Listed below are 14 films that contain nitrogen together with their minimum direct gap and mean nearest-neighbour distance. Each value is the result of a PBE calculation performed in the unnamed plane-wave code.

```
crystal,crystal structure,film,minimum direct gap (eV),mean nearest-neighbour distance (Å)
Si2N2O(010),Cmc2_1,8.3 Å,3.046,1.65
AlBN2(010),Pmc2_1,20.1 Å,2.197,1.67
GaAlN2(11-20),P3m1,7.9 Å,2.040,1.87
AlN(11-20),P6_3/mmc,6.6 Å,1.987,1.88
AlGa4InN6(010),Cm,9.8 Å,1.631,1.92
Al3AsN2(100),Imm2,8.2 Å,1.589,1.97
AlGaIn2N4(11-20),P3m1,6.7 Å,0.990,1.94
Al2Ga2AsN3(010),Cm,8.4 Å,0.927,1.96
ScAlGaN3(010),C2/c,4.6 Å,0.887,2.06
YScAlInN4(010),Cm,5.3 Å,0.873,1.98
Sc2AlN3(110),I4/mmm,8.8 Å,0.776,2.08
GaInN2(11-20),R3m,10.2 Å,0.667,1.98
NbN(110),I4_1md,9.3 Å,0.329,2.16
YSc4N5(100),C2/m,14.1 Å,0.327,2.16
```

Across the table, the mean nearest-neighbour distance tends to decrease as the minimum direct gap increases, though not in every case. Not every pair follows the trend, however. ScAlGaN3(010) has a larger minimum direct gap than GaInN2(11-20), with 0.887 eV compared with 0.667 eV, but its mean nearest-neighbour distance of 2.06 Å is larger than the 1.98 Å of GaInN2(11-20).